Band gap, density and mean nearest-neighbour distance across crystals that contain bromine

Calculations with optB88-vdW in CP2K supplied the band gap, density and mean nearest-neighbour distance for the 14 crystals that contain bromine listed here. Unlike the other columns, the mean atomic mass was not calculated but derived from each formula.

```
crystal             mean atomic mass (u)  band gap (eV)  density (g/cm³)  mean nearest-neighbour distance (Å)
KBr (rock salt)                    59.50          4.338              2.8                               3.2832
KBrF4 (I4/mcm)                     32.50          2.989              3.1                               2.0840
LiBr (rock salt)                   43.42          5.001              3.5                               2.7420
Cd3Br2Cl2F2 (Fmmm)                 67.33          2.049              3.8                               2.4058
SrIBr (P3m1)                       98.14          3.914              4.0                               3.1501
Cd3Br4F2 (I4/mmm)                  77.20          1.775              4.2                               2.4542
CsBr (CsCl type)                  106.41          4.403              4.4                               3.7423
Ge3I5Br (P3m1)                    103.59          1.588              4.7                               3.0349
CoSBr (Pmmn)                       56.97          0.000              4.7                               2.3129
InSnPBr (R3m)                      86.10          0.000              5.0                               2.8916
RhSBr (Pmmn)                       71.62          0.000              5.3                               2.4335
PbIBr (R3m)                       138.00          2.436              5.7                               3.1679
HfTiBr2N2 (P2_1/m)                 69.03          1.219              5.8                               2.2447
AuBr (P4_2/ncm)                   138.44          1.260              8.2                               2.5339
```

Crystals with a larger band gap tend, on the whole, to have a lower density. One departure from the rule concerns PbIBr and CoSBr. Although PbIBr has the larger band gap (2.436 eV, compared with 0.000 eV), its density of 5.7 g/cm³ is higher than the 4.7 g/cm³ of CoSBr.